# Density of states near the Fermi level and substitution energy of tin-doped crystals

The table below covers 18 tin-doped crystals. The density of states near the Fermi level and substitution energy in it were calculated with r2SCAN, using VASP 6.6.1.

```
crystal    crystal structure                      defect  DOS within 0.4 eV of the Fermi level (states/eV per atom)  substitution energy (eV)
Zr2Ti3N5                R-3m  Sn-doped, cell of 40 atoms                                                        0.4                     6.656
AlNi               CsCl type  Sn-doped, cell of 32 atoms                                                        0.4                     3.808
Zr3AlIn2              P4/mmm  Sn-doped, cell of 24 atoms                                                        0.6                     0.030
ZrTi4N5                 C2/m  Sn-doped, cell of 30 atoms                                                        0.4                     6.567
HfTi3C2N2             P4/mmm  Sn-doped, cell of 32 atoms                                                        0.3                     6.189
Ru4AsP                  P4mm  Sn-doped, cell of 24 atoms                                                        0.9                     1.137
MoN                   P6_3mc  Sn-doped, cell of 32 atoms                                                        0.4                     5.002
Ga2Mo2C             P6_3/mmc  Sn-doped, cell of 40 atoms                                                        0.4                     0.319
YSi3                  I4/mmm  Sn-doped, cell of 32 atoms                                                        0.3                     0.634
Al10WMo                 P312  Sn-doped, cell of 36 atoms                                                        0.2                     1.536
TiAl6Mo                 C2/m  Sn-doped, cell of 24 atoms                                                        0.3                     1.349
PdSe2                   Pa-3  Sn-doped, cell of 24 atoms                                                        0.6                     0.750
Li3Zn                  Fm-3m  Sn-doped, cell of 32 atoms                                                        0.4                    -1.493
AlPt2                   Pnma  Sn-doped, cell of 24 atoms                                                        0.3                     1.876
RhGe                   P2_13  Sn-doped, cell of 32 atoms                                                        0.3                     0.281
Rh2As           antifluorite  Sn-doped, cell of 24 atoms                                                        0.4                     1.162
AlIn3PN3                P3m1  Sn-doped, cell of 32 atoms                                                        0.1                     1.062
GaIn2Sb3                P3m1  Sn-doped, cell of 24 atoms                                                        0.1                     0.762
```

So here the substitution energy doesn't follow the density of states near the Fermi level in any obvious way.

Here every defect is neutral, and the pure elements serve as the source and sink for the exchanged atoms.